### Crystals of two elements: density, mean nearest-neighbour distance and bulk modulus

The table below gives calculated density, mean nearest-neighbour distance and bulk modulus for 16 crystals of two elements, obtained with r2SCAN as implemented in GPAW.

| crystal | structure | density (g/cm³) | mean nearest-neighbour distance (Å) | bulk modulus (GPa) |
|---|---|---|---|---|
| KNa | CsCl type | 0.94 | 4.146 | 5.1 |
| LiPb | P4/mmm | 7.99 | 3.070 | 35.6 |
| Li3Pb | Fm-3m | 5.08 | 2.893 | 27.0 |
| HfIr | P4/mmm | 17.78 | 2.840 | 221.7 |
| RbF | rock salt | 3.87 | 2.820 | 29.2 |
| SiSn | rock salt | 5.50 | 2.808 | 73.6 |
| TaW | Cmmm | 17.95 | 2.779 | 252.7 |
| ScRu | CsCl type | 7.42 | 2.769 | 150.6 |
| NbRu3 | Cu3Au type | 11.30 | 2.740 | 285.2 |
| ZnAu | CsCl type | 13.82 | 2.736 | 135.9 |
| MgRh | CsCl type | 7.09 | 2.685 | 126.1 |
| LiZn | CsCl type | 4.21 | 2.646 | 38.6 |
| SiSn | zinc blende | 4.48 | 2.605 | 63.6 |
| PdTe | zinc blende | 7.26 | 2.591 | 74.8 |
| TiNi3 | Cu3Au type | 8.14 | 2.528 | 216.2 |
| HgSe | P3_221 | 8.50 | 2.527 | 18.0 |

As a rule, though not without exception, a higher bulk modulus is accompanied by a higher density in this set. One counter-example is SiSn (rock salt), whose bulk modulus of 73.6 GPa is higher than the 18.0 GPa of HgSe. Even so, its density is lower, at 5.50 g/cm³ compared with 8.50 g/cm³. Of the crystals in the table, 3 contain lithium. Their mean bulk modulus is 33.7 GPa, whereas the others average 127.1 GPa.